Computed formation energy, minimum optical phonon frequency and maximum zone-centre phonon frequency without LO shift of crystals of three elements

This entry collects the formation energy, minimum optical phonon frequency and maximum zone-centre phonon frequency without LO shift of 10 crystals of three elements. All values come from MACE-MPA-0 calculations run in MACE.

```
crystal	formation energy (eV/atom)	min. optical phonon at Γ (cm⁻¹)	max. phonon at Γ, no LO shift (cm⁻¹)
TiMoGe (I4/mmm)	-0.4577	111	243.7
GaIn3P4 (Cm)	-0.2590	58	330.8
MgNb2O6 (P-42_1m)	-2.7816	-90	853.4
PbTiO3 (Amm2)	-2.4587	60	586.6
TiCuMo (half-Heusler)	0.9538	141	160.6
TiCu9Pt2 (P4/mmm)	-0.0933	69	232.3
BaSrO4 (Cmmm)	-2.0215	-35	915.1
Al6P2C3 (R-3m)	-0.1960	63	749.9
ZnCdSe2 (R3m)	-0.6569	39	193.7
CaTi3O6 (P4/mmm)	-2.7986	-192	739.4
```

On the whole, the formation energy follows the minimum optical phonon frequency. Where the minimum optical phonon frequency is higher, the formation energy is usually higher too. Not every pair follows it, however. For TiMoGe the minimum optical phonon frequency is 111 cm⁻¹ and for Al6P2C3 it is 63 cm⁻¹, so TiMoGe has the higher minimum optical phonon frequency, but its formation energy of −0.4577 eV/atom is lower than the −0.1960 eV/atom found for Al6P2C3. A similar exception holds for PbTiO3 compared with ZnCdSe2: with 60 cm⁻¹ against 39 cm⁻¹, PbTiO3 has the higher minimum optical phonon frequency, but its formation energy is lower, at −2.4587 eV/atom as opposed to −0.6569 eV/atom for ZnCdSe2. Averaged over the 4 crystals that contain oxygen, the formation energy is −2.5151 eV/atom, against −0.1182 eV/atom for the rest. Imaginary phonon frequencies are written as negative numbers in this table, and any such entry means that the structure is not stable in this form.